**Lattice parameter c, maximum zone-centre phonon frequency without LO shift and minimum optical phonon frequency for a set of crystals of space group P-4m2**

For 6 crystals of space group P-4m2, the lattice parameter c, maximum zone-centre phonon frequency without LO shift and minimum optical phonon frequency were computed with PBE+D4, using VASP. The results are given in the table. Keep in mind that the mean atomic mass is taken from the formula and is not an outcome of the calculations.

```
crystal	c (Å)	mean atomic mass (u)	max. phonon at Γ, no LO shift (cm⁻¹)	min. optical phonon at Γ (cm⁻¹)
InBP2	5.55	47	643.19	106
GaInN2	4.80	53	611.56	144
B2SbAs	5.02	55	681.73	154
Zn2TeSe	5.86	84	195.97	52
InAlSb2	6.33	96	311.43	44
Cd2TeSe	6.29	108	170.75	34
```

Of all the crystals listed, B2SbAs has the highest maximum zone-centre phonon frequency without LO shift, at 681.73 cm⁻¹. The lowest value belongs to Cd2TeSe, at 170.75 cm⁻¹. Crystals with a higher minimum optical phonon frequency mostly have a higher maximum zone-centre phonon frequency without LO shift as well, though this is a tendency and not a strict rule. GaInN2 and InBP2 go against this trend. GaInN2 has the higher minimum optical phonon frequency of the two (144 cm⁻¹ against 106 cm⁻¹), yet its maximum zone-centre phonon frequency without LO shift (611.56 cm⁻¹) is lower than that of InBP2 (643.19 cm⁻¹).